# Overview of elastic constants C11 in crystals that contain selenium

Calculated with PBE in CP2K, the elastic constants C11 of 10 crystals that contain selenium are collected in the table below. No calculation is involved in the mean atomic mass, which is taken from the formula.

| crystal | mean atomic mass (u) | C11 (GPa) |
|---|---|---|
| Pb7Se3S4 (R-3m) | 130 | 88 |
| Hg4TeSeS2 (P3m1) | 134 | 59 |
| Pb2TeSe (P-4m2) | 155 | 23 |
| Y2MgSe4 (spinel) | 74 | 66 |
| ZrSeO (P4/nmm) | 62 | 241 |
| SrHfSe3 (cubic perovskite) | 101 | 121 |
| Cd3Te2Se (P3m1) | 112 | 58 |
| Zn3Se2S (I-4m2) | 64 | 106 |
| CdPbTeSe (R3m) | 132 | 67 |
| ZrSiSe (P4/nmm) | 66 | 226 |

Mean atomic mass and elastic constant C11 tend to move in opposite directions here: a higher elastic constant C11 mostly comes with a lower mean atomic mass. One exception is Pb7Se3S4: its elastic constant C11 is higher than that of Y2MgSe4 (88 GPa against 66 GPa), yet its mean atomic mass is higher (130 u against 74 u). Elastic constant C11 ranges from 23 GPa for Pb2TeSe to 241 GPa for ZrSeO. Of the crystals in the table, 4 contain tellurium. Their mean elastic constant C11 is 52 GPa, while the remaining ones average 141 GPa. For Y2MgSe4, elastic constant C11 is 66 GPa and mean atomic mass is 74 u. For CdPbTeSe, elastic constant C11 is nearly the same at 67 GPa, while mean atomic mass is clearly different at 132 u.